Here we have 17 crystals that contain iron, and the table gives their transverse speed of sound, volume per atom, minimum optical phonon frequency and maximum zone-centre phonon frequency without LO shift as we calculate them with EAM in LAMMPS 22 Jul 2025.

```
crystal,structure,transverse speed of sound (km/s),volume per atom (Å³),min. optical phonon at Γ (cm⁻¹),"max. phonon at Γ, no LO shift (cm⁻¹)"
FeNi2,Pmmm,3.801,10.452,128,456.82
Fe3Co2Pt,P-3m1,2.633,11.472,121,294.38
FeCo3,C2/m,2.446,11.214,120,306.66
Fe6CoNi,P4/mmm,2.926,11.598,105,315.03
Fe6Co,C2/m,3.109,11.635,101,311.15
FeCoNi,Amm2,2.498,11.186,99,302.68
Fe2Co3Pt3,P4mm,1.922,12.380,94,284.09
FePd3,Pmmm,2.234,14.005,91,230.73
Fe5Co4Ni,P4/mmm,2.740,11.404,88,285.79
Fe3Ni8Au,Pmmm,2.400,11.565,82,298.15
Fe2CoNi,R-3m,2.367,11.263,81,294.85
Fe3CoNi5Pt3,Pmm2,2.053,11.657,74,278.56
Fe3Co2Pd5,C2/m,2.379,13.265,74,250.65
Fe2NiCu2,Immm,2.238,11.667,72,272.75
Fe4NiPd2Pt,C2/m,2.131,12.681,60,267.80
Fe2NiPt,R-3m,1.834,11.964,56,278.33
Fe8Co7Pd,P4/mmm,2.714,11.582,54,287.31
```

FeNi2 has the highest transverse speed of sound in the table, 3.801 km/s, and Fe2NiPt has the lowest, 1.834 km/s. If we compare any two crystals, the one with the higher transverse speed of sound most often has the higher maximum zone-centre phonon frequency without LO shift as well. Take Fe3Co2Pd5 and Fe2Co3Pt3. The transverse speed of sound of Fe3Co2Pd5 is higher, 2.379 km/s against 1.922 km/s, but its maximum zone-centre phonon frequency without LO shift, 250.65 cm⁻¹, is lower than that of Fe2Co3Pt3, 284.09 cm⁻¹. The 5 crystals that contain platinum have a mean transverse speed of sound of 2.115 km/s, and the others have one of 2.654 km/s.